Calculations with PET-OMat-S, performed in UPET 0.3.1, yield the density and mean nearest-neighbour distance of the 10 crystals that contain lithium listed below. The mean atomic mass is determined by the formula alone and requires no calculation.

\begin{tabular}{lrrr}
\hline
crystal & density (g/cm³) & mean atomic mass (u) & mean nearest-neighbour distance (Å) \\
\hline
Li4CoF7 (F-43m) & 2.50 & 18.3 & 1.85 \\
Li2ZnO2 (P-3m1) & 4.13 & 22.3 & 1.98 \\
Li2Ta3MnO8 (R3m) & 7.49 & 52.8 & 2.02 \\
Li4NCl (R-3m) & 1.68 & 12.9 & 2.08 \\
BaSrLi2H6 (P4/mmm) & 3.40 & 24.5 & 2.09 \\
SrLiN (P4\_2/mmc) & 3.27 & 36.2 & 2.20 \\
Li6Sb2SeS5 (P1) & 2.93 & 37.5 & 2.49 \\
LiGa2Ir (Heusler) & 9.89 & 84.7 & 2.64 \\
LiAu2 (CdI2 type) & 13.45 & 133.6 & 2.70 \\
LiHf (WC type) & 7.41 & 92.7 & 2.96 \\
\hline
\end{tabular}

The largest mean nearest-neighbour distance in the table belongs to LiHf, with 2.96 Å, and the smallest to Li4CoF7, with 1.85 Å. A larger mean nearest-neighbour distance goes, as a rule, with a higher mean atomic mass. The tendency does not hold for Li4NCl and Li2ZnO2. With a mean nearest-neighbour distance of 2.08 Å, Li4NCl exceeds Li2ZnO2 (1.98 Å), but the mean atomic mass of Li4NCl, 12.9 u, is lower than that of Li2ZnO2, 22.3 u. Calculations of this kind do not establish whether all of these crystals can be made. Some of them exist only on paper.